**Calculated electron affinity, minimum direct gap, ionisation energy and surface energy of films that contain sulfur**

For 12 films that contain sulfur we give the electron affinity, minimum direct gap, ionisation energy and surface energy. All values were computed with r2SCAN using VASP.

```json
[
  {"crystal": "NaS(11-20)", "crystal structure": "P6_3/mmc", "film": "8.9 Å", "electron affinity (eV)": 2.40, "minimum direct gap (eV)": 1.799, "ionisation energy (eV)": 4.19, "surface energy (J/m²)": 0.46},
  {"crystal": "MgNb2S4(001)", "crystal structure": "Pnnm", "film": "8.4 Å", "electron affinity (eV)": 4.18, "minimum direct gap (eV)": 0.166, "ionisation energy (eV)": 4.34, "surface energy (J/m²)": 1.59},
  {"crystal": "Sr2SeS(110)", "crystal structure": "P4/mmm", "film": "15.5 Å", "electron affinity (eV)": 1.96, "minimum direct gap (eV)": 2.801, "ionisation energy (eV)": 4.76, "surface energy (J/m²)": 0.42},
  {"crystal": "BaS(11-20)", "crystal structure": "NiAs type", "film": "4.4 Å", "electron affinity (eV)": 1.99, "minimum direct gap (eV)": 2.858, "ionisation energy (eV)": 4.85, "surface energy (J/m²)": 0.54},
  {"crystal": "PbSbS2Br(100)", "crystal structure": "C2/m", "film": "20.5 Å", "electron affinity (eV)": 4.31, "minimum direct gap (eV)": 0.903, "ionisation energy (eV)": 5.21, "surface energy (J/m²)": 0.18},
  {"crystal": "LaHS(100)", "crystal structure": "P4/nmm", "film": "4.1 Å", "electron affinity (eV)": 2.70, "minimum direct gap (eV)": 3.195, "ionisation energy (eV)": 5.59, "surface energy (J/m²)": 0.82},
  {"crystal": "TaAgS3(110)", "crystal structure": "Cmcm", "film": "6.5 Å", "electron affinity (eV)": 5.02, "minimum direct gap (eV)": 0.749, "ionisation energy (eV)": 5.61, "surface energy (J/m²)": 0.80},
  {"crystal": "HgS(110)", "crystal structure": "zinc blende", "film": "22.9 Å", "electron affinity (eV)": 5.41, "minimum direct gap (eV)": 0.319, "ionisation energy (eV)": 5.73, "surface energy (J/m²)": 0.23},
  {"crystal": "Cd4PbS5(010)", "crystal structure": "C2/m", "film": "3.9 Å", "electron affinity (eV)": 3.57, "minimum direct gap (eV)": 2.191, "ionisation energy (eV)": 5.76, "surface energy (J/m²)": 0.40},
  {"crystal": "CdBiS2Br(010)", "crystal structure": "C2/m", "film": "6.0 Å", "electron affinity (eV)": 4.55, "minimum direct gap (eV)": 1.323, "ionisation energy (eV)": 5.86, "surface energy (J/m²)": 0.56},
  {"crystal": "Mg3Se2S(11-20)", "crystal structure": "P3m1", "film": "4.1 Å", "electron affinity (eV)": 2.97, "minimum direct gap (eV)": 3.417, "ionisation energy (eV)": 6.36, "surface energy (J/m²)": 0.48},
  {"crystal": "GaInS3(100)", "crystal structure": "C2/m", "film": "8.0 Å", "electron affinity (eV)": 5.11, "minimum direct gap (eV)": 2.155, "ionisation energy (eV)": 7.07, "surface energy (J/m²)": 0.31}
]
```

The electron affinity does not follow the surface energy in any evident way in these data. At 1.59 J/m², the surface energy of MgNb2S4(001) is the highest in the table. That of PbSbS2Br(100), 0.18 J/m², is the lowest.